Bulk modulus, mean nearest-neighbour distance, minimum optical phonon frequency and maximum zone-centre phonon frequency without LO shift of crystals that contain gallium

Calculations with PBEsol in the unnamed plane-wave code give the bulk modulus, mean nearest-neighbour distance, minimum optical phonon frequency and maximum zone-centre phonon frequency without LO shift of the 14 crystals that contain gallium shown in the table.

| crystal | bulk modulus (GPa) | mean nearest-neighbour distance (Å) | min. optical phonon at Γ (cm⁻¹) | max. phonon at Γ, no LO shift (cm⁻¹) |
|---|---|---|---|---|
| NbGaCo2 (P4/mmm) | 216 | 2.502 | 149 | 258 |
| BaAlGa (P-6m2) | 40 | 2.908 | 86 | 269 |
| Sc3GaAs4 (P3m1) | 61 | 2.599 | 35 | 273 |
| EuAl2GaAs (P3m1) | 59 | 2.625 | 84 | 293 |
| LiGaSb (P6_3/mmc) | 47 | 2.861 | 43 | 318 |
| AlGa3Bi2As2 (Cmm2) | 53 | 2.554 | 39 | 318 |
| AlGa5BiAs5 (P3m1) | 63 | 2.478 | 25 | 355 |
| AgGaS2 (P3m1) | 85 | 2.425 | 58 | 368 |
| Al3Ga3SbAs5 (P3m1) | 66 | 2.466 | 36 | 370 |
| AlGa5SbP5 (P3m1) | 76 | 2.381 | 36 | 431 |
| Al3GaIn2P6 (P3m1) | 78 | 2.392 | 41 | 451 |
| Y6AlGaN8 (C2/m) | 179 | 2.315 | 60 | 593 |
| LuGaO3 (C2/m) | 140 | 1.909 | 43 | 713 |
| Sc3Al3Ga5BN12 (P31m) | 182 | 1.873 | 87 | 788 |

Among these crystals the mean nearest-neighbour distance is largest for BaAlGa (2.908 Å) and smallest for Sc3Al3Ga5BN12 (1.873 Å). Crystals with a higher maximum zone-centre phonon frequency without LO shift generally have a smaller mean nearest-neighbour distance. The tendency does not hold for LiGaSb and NbGaCo2: the maximum zone-centre phonon frequency without LO shift of LiGaSb is higher (318 cm⁻¹ against 258 cm⁻¹), while its mean nearest-neighbour distance is larger (2.861 Å against 2.502 Å).